Computed surface energy and mean nearest-neighbour distance for films with (110) faces

I've put the surface energy and mean nearest-neighbour distance of 8 films with (110) faces into the table below. The figures come from CHGNet 0.3.0+D3(BJ) calculations run in the chgnet package.

```
crystal,crystal structure,film,surface energy (J/m²),mean nearest-neighbour distance (Å)
GaP(110),zinc blende,9.6 Å,0.694,2.3357
ZnSe(110),zinc blende,4.0 Å,0.444,2.3940
Sc2Si2O7(110),C2/m,5.0 Å,0.990,1.7097
TaBiO4(110),I4_1/amd,10.6 Å,0.757,1.9325
AlSb(110),zinc blende,13.1 Å,0.534,2.6308
MgSiAs2(110),I-42d,10.5 Å,0.672,2.3833
LiAgTe(110),half-Heusler,9.2 Å,0.423,2.7647
BeSe(110),zinc blende,3.6 Å,0.703,2.1033
```

The table suggests that the mean nearest-neighbour distance tends to be smaller in crystals whose surface energy is higher, at least as a rule. There are exceptions, such as AlSb(110) compared with ZnSe(110). The surface energy is higher for AlSb(110), at 0.534 J/m² rather than 0.444 J/m², and yet the mean nearest-neighbour distance is larger, at 2.6308 Å rather than 2.3940 Å.